### Computed mean nearest-neighbour distance, formation energy and density for crystals that contain tungsten

These are calculated values, not measured ones: mean nearest-neighbour distance, formation energy and density for 10 crystals that contain tungsten, computed with MACE-MPA-0 using MACE 0.3.16. The calculations do not produce the mean atomic mass. It is taken from the formula.

```
crystal,structure,mean nearest-neighbour distance (Å),formation energy (eV/atom),density (g/cm³),mean atomic mass (u)
TaW3,Fm-3m,2.779,-0.0844,18.40,183.1
Ta2W,P4/mmm,2.815,-0.0708,17.25,181.9
HfW2,cubic Laves,2.853,-0.1764,16.32,182.1
MnW,Cmm2,2.518,0.0997,14.22,119.4
KW3,Fm-3m,2.856,1.7484,13.67,147.7
CoWP,Pnma,2.268,-0.4636,12.66,91.2
WMo4,I4/mmm,2.647,0.3270,11.72,113.5
WSiGe,Pmmn,2.629,-0.1477,10.97,94.9
Ti2TaCo8W,P3m1,2.475,-0.2046,10.38,77.7
TaWSi4,C2/m,2.635,-0.3826,9.46,79.5
```

There is a tendency for the mean atomic mass to be higher where the mean nearest-neighbour distance is larger. An exception to this is KW3 compared with TaW3. Its mean nearest-neighbour distance is larger (2.856 Å against 2.779 Å), and still its mean atomic mass (147.7 u) is lower than that of TaW3 (183.1 u).

A further exception is TaWSi4 compared with MnW. Its mean nearest-neighbour distance is larger (2.635 Å vs. 2.518 Å), while its mean atomic mass is lower (79.5 u vs. 119.4 u). KW3 has the largest mean nearest-neighbour distance in the table at 2.856 Å, and CoWP the smallest mean nearest-neighbour distance at 2.268 Å.